For 9 crystals of three elements, the effective hole mass and band gap were calculated with PBEsol+D3 in PySCF. The results are listed in the table below. Structural relaxation preceded the calculations and was done with PBEsol. Unlike the calculated properties, the mean atomic mass requires nothing beyond the formula.

```
crystal           hole mass (mₑ)  mean atomic mass (u)  band gap (eV)
ZnCd3Se4 (P-43m)            0.15                    90            0.6
BaSeS3 (P2_1/m)             0.59                    62            0.7
ZnCd3Te4 (P-43m)            0.15                   114            0.8
Al6AsP5 (P3m1)              0.38                    33            1.1
ZnCd3S4 (P-43m)             0.29                    66            1.1
Al3As2P (Cmc2_1)            0.34                    44            1.7
B12SbP (R3m)                0.66                    20            2.6
CsK3I4 (Pm-3m)              0.92                    95            3.6
Cs3KI4 (Pm-3m)              1.02                   118            3.7
```

Of the crystals in the table, 3 contain cadmium. Their mean effective hole mass is 0.20 mₑ, against 0.65 mₑ for the remaining crystals. There is a general tendency for the effective hole mass to be larger where the band gap is larger. ZnCd3S4 and BaSeS3 run against this tendency. Although the band gap of ZnCd3S4 is larger, 1.1 eV as against 0.7 eV, its effective hole mass (0.29 mₑ) is smaller than that of BaSeS3 (0.59 mₑ).